The 10 films with (001) faces in the table are listed with their ionisation energy, electron affinity and minimum direct gap. These were obtained from calculations with PBEsol in Quantum ESPRESSO.

| crystal | crystal structure | film | ionisation energy (eV) | electron affinity (eV) | minimum direct gap (eV) |
|---|---|---|---|---|---|
| BiPO4(001) | Cmcm | 10.8 Å | 7.29 | 3.438 | 3.856 |
| YNbO4(001) | P2/c | 13.1 Å | 7.24 | 3.873 | 3.540 |
| ZnSi2SnO6(001) | C2/c | 7.7 Å | 6.37 | 3.519 | 2.862 |
| ZrHfO4(001) | – | 8 Å, O at the surface | 6.37 | 2.971 | 3.396 |
| PbI2(001) | rutile | 7.1 Å | 5.68 | 4.067 | 1.641 |
| Sc2SnO5(001) | Cmcm | 10.4 Å | 5.41 | 2.066 | 3.555 |
| MgO(001) | rock salt | 12.6 Å | 5.27 | 1.582 | 3.688 |
| Si(001) | diamond | 20.4 Å, H-capped | 4.78 | 4.071 | 0.707 |
| Ge2Sn(001) | C2/m | 16.2 Å, H-capped | 4.43 | 4.277 | 0.150 |
| BaS2(001) | Cmcm | 12.0 Å | 3.85 | 3.037 | 1.616 |

In most cases, a crystal whose minimum direct gap is larger has a smaller electron affinity. An exception: YNbO4(001), with a larger minimum direct gap than BaS2(001) (3.540 eV against 1.616 eV), has an electron affinity of 3.873 eV, which is larger than the 3.037 eV of BaS2(001). Averaged over the 6 crystals that contain oxygen, the electron affinity is 2.908 eV. Averaged over the others, it is 3.863 eV. YNbO4(001) and Sc2SnO5(001) have nearly the same minimum direct gap (3.540 eV and 3.555 eV) but clearly different values of electron affinity (3.873 eV and 2.066 eV). The electron affinity ranges from 1.582 eV for MgO(001) to 4.277 eV for Ge2Sn(001).